### Crystals of space group I-4m2 that contain oxygen: maximum zone-centre phonon frequency without LO shift, minimum optical phonon frequency and bulk modulus

The table lists the maximum zone-centre phonon frequency without LO shift, minimum optical phonon frequency and bulk modulus of 9 crystals of space group I-4m2 that contain oxygen, calculated with rigid-ion Morse in LAMMPS 22 Jul 2025.

| crystal | max. phonon at Γ, no LO shift (cm⁻¹) | min. optical phonon at Γ (cm⁻¹) | bulk modulus (GPa) |
|---|---|---|---|
| CaZn2O3 | 611 | 102.3 | 119.8 |
| MgZn4O5 | 683 | 92.7 | 144.9 |
| ZrTiO4 | 939 | 210.4 | 193.9 |
| SnSiO4 | 874 | 43.4 | 206.4 |
| TiSi2SnO8 | 1025 | 44.1 | 217.3 |
| TiSiO4 | 851 | 249.5 | 224.4 |
| Zr2TiSiO8 | 1026 | 99.7 | 231.2 |
| ZrSi2SnO8 | 1055 | 134.2 | 235.1 |
| SiGeO4 | 880 | 250.6 | 252.3 |

- The maximum zone-centre phonon frequency without LO shift ranges from 611 cm⁻¹ for CaZn2O3 to 1055 cm⁻¹ for ZrSi2SnO8.
- Crystals with a higher bulk modulus tend to have a higher maximum zone-centre phonon frequency without LO shift as well.
- An exception to this tendency is TiSiO4: its bulk modulus is higher than that of ZrTiO4 (224.4 GPa against 193.9 GPa), yet its maximum zone-centre phonon frequency without LO shift is lower (851 cm⁻¹ against 939 cm⁻¹).
- Likewise, a higher bulk modulus is obtained for SiGeO4 than for TiSi2SnO8 (252.3 GPa against 217.3 GPa), while the maximum zone-centre phonon frequency without LO shift of SiGeO4, at 880 cm⁻¹, is lower than the 1025 cm⁻¹ computed for TiSi2SnO8.
- When the table is divided into the 6 crystals that contain silicon and the rest, mean values of the maximum zone-centre phonon frequency without LO shift of 952 cm⁻¹ and 744 cm⁻¹ are found.